Results for crystals of space group Pmm2: minimum direct gaps

Calculations with GLLB-SC in GPAW provided the minimum direct gaps of 17 crystals of space group Pmm2, which are listed in the table below. All calculations start from structures relaxed beforehand with PBE. The mean atomic mass requires no calculation, since it is determined by the formula alone.

| crystal | minimum direct gap (eV) | mean atomic mass (u) |
|---|---|---|
| MgZn2CdTe4 | 1.949 | 97.2 |
| TaNbO5 | 4.751 | 50.6 |
| BaTiH2Se2 | 1.174 | 57.5 |
| Zn2Cd2TeSe3 | 0.986 | 90.0 |
| Ge2SeS | 0.328 | 64.1 |
| Nb2O5 | 4.043 | 38.0 |
| AuSn2AsO6 | 1.831 | 60.5 |
| HfTiPb2S6 | 1.961 | 83.3 |
| Ga6AsP5 | 2.170 | 54.0 |
| MgCd2SnO4 | 2.733 | 54.0 |
| AuSn2BiO6 | 2.178 | 73.9 |
| ZrTiSn2O6 | 3.099 | 47.3 |
| CdSnTeSe | 1.367 | 109.4 |
| AlIn3As2P2 | 1.044 | 72.9 |
| SrPbPI | 1.857 | 113.2 |
| LiAgGeO3 | 2.476 | 39.2 |
| KZr2BiO6 | 5.976 | 52.7 |

In general, a larger minimum direct gap goes with a lower mean atomic mass, although the trend is not strict. The trend does not hold for SrPbPI and Ge2SeS. Although the minimum direct gap of SrPbPI is larger, at 1.857 eV compared with 0.328 eV, its mean atomic mass is higher: 113.2 u against 64.1 u.